The table below lists the lattice parameter c, minimum optical phonon frequency and elastic constant C33 of 8 crystals of space group P-42m that contain nitrogen, all calculated with PBE in VASP.

<table>
<tr><th>crystal</th><th>c (Å)</th><th>min. optical phonon at Γ (cm⁻¹)</th><th>C33 (GPa)</th></tr>
<tr><td>Y2GaInN4</td><td>4.962</td><td>122</td><td>147.2</td></tr>
<tr><td>YAl2InN4</td><td>4.905</td><td>134</td><td>209.5</td></tr>
<tr><td>Sc2GaInN4</td><td>4.802</td><td>137</td><td>178.2</td></tr>
<tr><td>ScAl2InN4</td><td>4.784</td><td>167</td><td>231.2</td></tr>
<tr><td>ScAlIn2N4</td><td>4.776</td><td>116</td><td>172.9</td></tr>
<tr><td>Al2GaInN4</td><td>4.593</td><td>152</td><td>234.4</td></tr>
<tr><td>ScAlGa2N4</td><td>4.558</td><td>179</td><td>218.9</td></tr>
<tr><td>GaInB2N4</td><td>4.475</td><td>175</td><td>430.0</td></tr>
</table>

Where the minimum optical phonon frequency is higher, the elastic constant C33 is usually higher too. For ScAlGa2N4 and Al2GaInN4 the rule breaks down. The minimum optical phonon frequency is 179 cm⁻¹ for ScAlGa2N4 and 152 cm⁻¹ for Al2GaInN4, while the elastic constant C33 is 218.9 GPa for ScAlGa2N4 and 234.4 GPa for Al2GaInN4, so the elastic constant C33 of ScAlGa2N4 is lower. Of all the entries, ScAlGa2N4 has the highest minimum optical phonon frequency, at 179 cm⁻¹, and ScAlIn2N4 has the lowest, at 116 cm⁻¹.